Values of effective electron mass and band gap in crystals that contain oxygen

For 15 crystals that contain oxygen I have put together the effective electron mass and band gap below. None of these numbers are measured. They come from LDA calculations run in SIESTA 5.4.2. The structures were not relaxed with the same method. That step had been done with PBE beforehand. Only the mean atomic mass is not a calculated value here. It is taken from the formula of each crystal.

```
crystal              electron mass (mₑ)  mean atomic mass (u)  band gap (eV)
HfSi3O8 (P2)                      0.872                 32.56           4.46
GaInO3 (C2/m)                     0.186                 46.51           1.18
ZrHf3O8 (Cmmm)                    0.826                 62.89           3.50
Zn5GeO6 (P3m1)                    0.209                 41.29           0.38
Zr2SiGeO8 (Pmmm)                  0.320                 34.26           0.81
MgSi2SnO7 (C2)                    0.448                 28.29           3.09
ZrGeO4 (P-4m2)                    0.237                 37.98           0.74
Ga3InO6 (Cm)                      0.197                 42.00           1.48
Rb2Al2Bi2O7 (P-3m1)               0.743                 58.07           3.03
Sr2ZrPbO6 (P4/mmm)                0.192                 56.97           0.37
SnSiO4 (I4_1md)                   0.269                 35.13           1.86
TaSn2BiO6 (Fm-3m)                 0.302                 72.33           0.45
SiGeO4 (I4_1md)                   0.361                 27.45           2.43
Si2GeO6 (C2)                      0.554                 24.98           4.16
Ba2CaHf3O9 (P4/mmm)               0.463                 66.28           3.39
```

There is a tendency for a larger effective electron mass to go with a larger band gap. It is a tendency, not a strict rule. An example that does not fit is TaSn2BiO6, whose effective electron mass of 0.302 mₑ is larger than the 0.197 mₑ of Ga3InO6, while its band gap, at 0.45 eV, is smaller than the 1.48 eV of Ga3InO6. Averaged over the 3 crystals that contain hafnium, the effective electron mass is 0.720 mₑ. For the remaining crystals the mean is 0.335 mₑ.